# Crystals of space group Pmn2_1 that contain oxygen and their calculated lattice parameter b, Poisson's ratio and longitudinal speed of sound

Calculated values of the lattice parameter b, Poisson's ratio and longitudinal speed of sound are reported for 9 crystals of space group Pmn2_1 that contain oxygen. UPET was used throughout, with PET-OMAD-S as the method.

| crystal | b (Å) | Poisson's ratio | longitudinal speed of sound (km/s) |
|---|---|---|---|
| Li3BiO4 | 5.6748 | 0.293 | 4.319 |
| Li3SbO4 | 5.5794 | 0.280 | 5.176 |
| MgCdW2O6 | 5.4351 | 0.318 | 5.866 |
| MgCdGe2O6 | 5.2359 | 0.278 | 7.284 |
| LuHO2 | 4.8520 | 0.262 | 4.817 |
| YHO2 | 4.7779 | 0.272 | 6.524 |
| InHO2 | 4.5591 | 0.279 | 5.960 |
| GaHO2 | 4.3069 | 0.231 | 7.303 |
| AlHO2 | 4.1866 | 0.159 | 10.284 |

A larger lattice parameter b is generally accompanied by a lower longitudinal speed of sound, although the trend is not strict. Contrary to this tendency, MgCdW2O6 has a larger lattice parameter b than LuHO2 (5.4351 Å against 4.8520 Å), while its longitudinal speed of sound is higher (5.866 km/s against 4.817 km/s). Likewise, MgCdGe2O6 has a larger lattice parameter b than InHO2 (5.2359 Å and 4.5591 Å, respectively), yet the longitudinal speed of sound of MgCdGe2O6 is higher (7.284 km/s compared with 5.960 km/s).